Calculated with PBEsol in VASP, the change in volume per atom and distance to the site's neighbours of 13 point defects in crystals that contain indium are collected in the table below.

```
crystal      crystal structure                                             defect  change in volume (%)  mean distance to neighbours (Å)
Ga3In2As5                  R3m                         Zn-doped, cell of 30 atoms                −2.452                             2.42
GaInO3                P6_3/mmc                                           16.7% Ge                −1.096                             1.97
InBi                    P4/nmm                                           12.5% Ge                −1.070                             3.41
Ga3InAs4                  P3m1                          P-doped, cell of 48 atoms                −0.484                             2.40
InAs                      R-3m  6.25% Sn, +0.8% biaxial strain in the (111) plane                 0.036                             2.84
GaIn2As3                  P3m1                                           16.7% Ge                 0.125                             2.52
Sc3InN4                   Cmmm                                            6.25% C                 0.659                             2.27
GaInAsP                   Pmm2                          S-doped, cell of 32 atoms                 1.024                             2.56
AlIn2SbAs2                P3m1                         Te-doped, cell of 24 atoms                 1.038                             2.88
AlInP2                   P-4m2                                           12.5% Pb                 1.236                             2.68
In2AsP                   P-4m2                                           6.25% Pb                 1.540                             2.73
ScAl2In2N5                 R3m                                           16.7% Cd                 2.610                             2.26
Ga4In3As5P2                R3m                                             20% Te                 5.724                             2.76
```

The distance to the site's neighbours ranges from 1.97 Å for GaInO3 with 16.7% Ge to 3.41 Å for InBi with 12.5% Ge. The distance to the site's neighbours gives no clear indication of the change in volume per atom here. Although the distance to the site's neighbours of In2AsP with 6.25% Pb (2.73 Å) is close to that of Ga4In3As5P2 with 20% Te (2.76 Å), the changes in volume per atom are clearly apart, 1.540 % and 5.724 %.